Results for crystals that contain indium: formation energy and effective hole mass

This table holds calculated values of the formation energy and effective hole mass for 20 crystals that contain indium, obtained with PBE in SIESTA.

\begin{tabular}{lrrr}
\hline
crystal & structure & formation energy (eV/atom) & hole mass (mₑ) \\
\hline
InGaZnO4 & R3m & -1.63 & 1.0 \\
KInTe2 & I4/mcm & -0.75 & 0.6 \\
YScInN3 & Cmcm & -1.26 & 0.4 \\
ScInN2 & Fd-3m & -0.96 & 0.6 \\
AlGa4InN6 & Cm & -0.64 & 0.4 \\
Ga3InO6 & R3 & -1.69 & 1.6 \\
Y3In2N5 & R-3m & -1.12 & 0.6 \\
YScInN3 & Cmmm & -1.25 & 0.3 \\
YSc5InN7 & Cm & -1.76 & 0.5 \\
Al2In3As2P3 & Cm & -0.36 & 0.4 \\
Sc5InN6 & C2/m & -1.79 & 0.5 \\
InCu7O4 & C2/m & -0.39 & 1.3 \\
YAl2In3N6 & Cm & -0.69 & 1.3 \\
Al2In3As5 & Cm & -0.35 & 0.1 \\
Sc4AlIn2N7 & R3m & -1.32 & 0.5 \\
YScInN3 & P-3m1 & -1.28 & 0.4 \\
Sc2GaInS6 & P-3m1 & -1.19 & 0.2 \\
Cs2AlInBr4Cl2 & I4/mmm & -1.75 & 0.8 \\
AlGaIn2SeS5 & P1 & -0.66 & 0.7 \\
LiInTl2Cl6 & P-3m1 & -1.47 & 2.1 \\
\hline
\end{tabular}

LiInTl2Cl6 has the largest effective hole mass in the table, 2.1 mₑ, and Al2In3As5 has the smallest, 0.1 mₑ. Comparing the effective hole mass with the formation energy, we see no consistent pattern in this table. The mean effective hole mass is 1.3 mₑ among the 3 crystals that contain oxygen and 0.6 mₑ among the others.